# A worked example: maximum atomic spin moment, density of states near the Fermi level and degree of spin polarisation near the Fermi level in crystals of space group P3m1

We calculated the maximum atomic spin moment, density of states near the Fermi level and degree of spin polarisation near the Fermi level of 9 crystals of space group P3m1 with PBE, running the calculations in FLEUR MaX-R8.1. The table gathers the results. The geometry of each crystal comes from an earlier relaxation with PBEsol, a separate method. The mean atomic mass was not calculated in the usual sense. You can get it from the formula alone.

```
crystal    max. spin moment of an atom (μB)  mean atomic mass (u)  DOS within 0.2 eV of the Fermi level (states/eV per atom)  degree of spin polarisation (%)
Co3NiSiGe                             0.370                    56                                                      0.805                              8.5
Fe2NiAg                               2.662                    70                                                      0.877                             60.6
FeNiSbI                               1.090                    91                                                      0.985                             33.5
Co3NiSiSn                             0.685                    64                                                      0.995                             33.6
Co2NiAg                               1.737                    71                                                      1.029                             68.5
Co2PtRh                               1.972                   104                                                      1.086                             28.9
Co3NiSiPb                             0.891                    78                                                      1.166                             44.4
Ni2AgIr3                              0.752                   134                                                      1.249                             14.5
FeNi4Pt                               2.564                    81                                                      1.383                             73.3
```

A crystal with a larger maximum atomic spin moment will, more often than not, also have a higher degree of spin polarisation near the Fermi level. Not every pair follows this rule. Co2PtRh has a larger maximum atomic spin moment than Co3NiSiPb (1.972 μB against 0.891 μB), yet its degree of spin polarisation near the Fermi level is lower: 28.9 % against 44.4 %.